**Films with (11-20) faces: surface energy and mean nearest-neighbour distance**

The following surface energy and mean nearest-neighbour distance values were obtained from UPET calculations with PET-OMAD-S. The set comprised 10 films with (11-20) faces.

```
crystal	crystal structure	film	surface energy (J/m²)	mean nearest-neighbour distance (Å)
AlCu(11-20)	R-3m	6.9 Å	1.389	2.517
Be(11-20)	hcp	3.4 Å	2.311	2.149
AuSn(11-20)	NiAs type	6.5 Å	0.772	2.784
Ti2CN(11-20)	R-3m	8.9 Å	3.522	2.038
HfB2(11-20)	P6/mmm	6.3 Å	3.460	1.985
Cd2SeS(11-20)	P3m1	8.4 Å	0.322	2.506
BaSi2(11-20)	CdI2 type	4.1 Å	0.668	2.713
CaGe2(11-20)	CdI2 type	6.1 Å	0.735	2.747
NbN(11-20)	NiAs type	5.9 Å	2.507	2.075
Ca2BrCl3(11-20)	P-6m2	4.7 Å	0.110	2.652
```

The surface energy ranged from 0.110 J/m² for Ca2BrCl3(11-20) to 3.522 J/m² for Ti2CN(11-20). In most cases, the crystals with the higher surface energy showed the smaller mean nearest-neighbour distance. The trend did not hold for AuSn(11-20) compared with Cd2SeS(11-20). Although AuSn(11-20) had the higher surface energy (0.772 J/m² versus 0.322 J/m²), its mean nearest-neighbour distance (2.784 Å) was larger than that of Cd2SeS(11-20) (2.506 Å). The tendency also failed for CaGe2(11-20) compared with Ca2BrCl3(11-20). The surface energy was higher for CaGe2(11-20), at 0.735 J/m² against 0.110 J/m² for Ca2BrCl3(11-20), and yet the mean nearest-neighbour distance of CaGe2(11-20), at 2.747 Å, was larger than the 2.652 Å of Ca2BrCl3(11-20).